Calculated volume per atom, minimum direct gap and density for crystals that contain hydrogen

For 16 crystals that contain hydrogen, the volume per atom, minimum direct gap and density were computed at the PBE+D3(BJ) level in CP2K and are listed here. Unlike the other columns, the mean atomic mass followed directly from the formula.

```
crystal              volume per atom (Å³)  minimum direct gap (eV)  density (g/cm³)  mean atomic mass (u)
SrGaSnH (P3m1)                       21.8                      0.5             5.29                 69.27
CsH (rock salt)                      32.1                      2.3             3.47                 66.96
RbH (rock salt)                      26.3                      2.9             2.73                 43.24
CsSbH2O4 (P2_1)                      18.0                      2.8             3.70                 40.09
AgBiH4O4 (P2/m)                      11.4                      0.9             5.60                 38.49
Li2HIO (Pnma)                        18.3                      4.4             2.86                 31.56
SrH2 (fluorite)                      16.5                      2.9             3.00                 29.88
SrCaH4 (Pmn2_1)                      13.0                      3.9             2.80                 21.96
CaHF (half-Heusler)                  13.3                      5.1             2.50                 20.03
NaHF2 (R-3m)                         12.3                      7.0             2.09                 15.50
K2MgH4 (I4/mmm)                      15.3                      4.0             1.65                 15.22
AlHO2 (Pmmn)                          8.1                      5.1             3.08                 15.00
AlHO2 (Pmn2_1)                        7.1                      6.0             3.52                 15.00
LiPH2O2 (C2/m)                       12.1                      5.3             1.65                 11.99
NaAlH4 (I4_1/a)                      10.8                      5.0             1.38                  9.00
LiAlH4 (I4_1/a)                       8.2                      4.0             1.28                  6.33
```

The minimum direct gap ranged from 0.5 eV for SrGaSnH to 7.0 eV for NaHF2. The minimum direct gap and the mean atomic mass mostly moved in opposite directions: where the minimum direct gap was larger, the mean atomic mass was usually lower. NaHF2 and LiAlH4 went against the tendency. The minimum direct gap was larger for NaHF2 (7.0 eV) than for LiAlH4 (4.0 eV), while the mean atomic mass of NaHF2 (15.50 u) was higher than that of LiAlH4 (6.33 u). Averaged over the 3 crystals that contain strontium, the minimum direct gap was 2.4 eV. For the remaining crystals the mean was 4.2 eV.